The table lists mean nearest-neighbour distance and surface energy for 8 films that contain vanadium, calculated with PET-MAD-S 1.6+D3(BJ) in UPET.

| crystal | crystal structure | film | mean nearest-neighbour distance (Å) | surface energy (J/m²) |
|---|---|---|---|---|
| NbVO5(100) | Pmn2_1 | 3.7 Å | 1.7364 | 0.674 |
| VBS4(100) | I-4 | 10.1 Å | 1.9391 | 0.396 |
| BiVO4(001) | I4_1/a | 5.8 Å | 1.8086 | 0.566 |
| LaVO4(110) | I4_1/amd | 10.5 Å | 1.8243 | 0.922 |
| VAlC2(11-20) | R3m | 6.5 Å | 1.8519 | 2.257 |
| NbVBi2O8(100) | I-4m2 | 7.4 Å | 1.8457 | 0.504 |
| LuYV2O8(100) | I-4m2 | 3.6 Å | 1.7994 | 0.877 |
| ScVSi2(100) | Pmn2_1 | 7.2 Å | 2.4633 | 2.128 |

Sorting by the mean nearest-neighbour distance gives no clear trend in the surface energy. The largest mean nearest-neighbour distance belongs to ScVSi2(100) (2.4633 Å), the smallest to NbVO5(100) (1.7364 Å). Although VAlC2(11-20) and NbVBi2O8(100) nearly match in mean nearest-neighbour distance (1.8519 Å against 1.8457 Å), their surface energies are clearly apart, 2.257 J/m² against 0.504 J/m².